Data for crystals that contain palladium: mean nearest-neighbour distance and density

I used MACE with MACE-MPA-0 to calculate the mean nearest-neighbour distance and density of 14 crystals that contain palladium. The table collects the results. The column with the mean atomic mass is taken from the formula, not from the calculations.

\begin{tabular}{lrrrr}
\hline
crystal & structure & mean nearest-neighbour distance (Å) & density (g/cm³) & mean atomic mass (u) \\
\hline
Ga2Pd3Pt3 & Fmmm & 2.783 & 14.16 & 130 \\
LaPdSb2 & P4/nmm & 2.993 & 7.72 & 122 \\
Pd6GeBi & R-3m & 2.649 & 11.44 & 115 \\
CuAgPdSn & F-43m & 2.795 & 9.79 & 99 \\
Pd2Ge & Pnma & 2.501 & 10.19 & 95 \\
NiPd3Pt4Si8 & Pm & 2.416 & 9.77 & 86 \\
FeCoPd2 & Pmmm & 2.676 & 9.88 & 82 \\
Pd3PtSi4 & Pm & 2.449 & 8.76 & 78 \\
NiPdGe2 & Pmn2\_1 & 2.442 & 8.50 & 78 \\
FeNi2Pd & P4/mmm & 2.604 & 9.30 & 70 \\
Co8PdRu & P2/c & 2.469 & 9.55 & 68 \\
NiPdSi2 & Pmc2\_1 & 2.340 & 6.86 & 55 \\
Ti5Pd3Si8 & Pm & 2.468 & 5.52 & 49 \\
K2PdC2 & P-3m1 & 2.119 & 2.85 & 42 \\
\hline
\end{tabular}

In this table the largest mean nearest-neighbour distance belongs to LaPdSb2, with 2.993 Å, and the smallest mean nearest-neighbour distance to K2PdC2, with 2.119 Å. In most pairs of crystals, the one with the larger mean nearest-neighbour distance also has the higher mean atomic mass. I note FeNi2Pd and NiPd3Pt4Si8 as one departure from the rule. The mean nearest-neighbour distance of FeNi2Pd (2.604 Å) is larger than that of NiPd3Pt4Si8 (2.416 Å), and still its mean atomic mass, 70 u, is lower than 86 u. I would point to Pd2Ge and Ti5Pd3Si8, whose mean nearest-neighbour distance is 2.501 Å and 2.468 Å, nearly the same, while the mean atomic mass is 95 u for Pd2Ge and 49 u for Ti5Pd3Si8.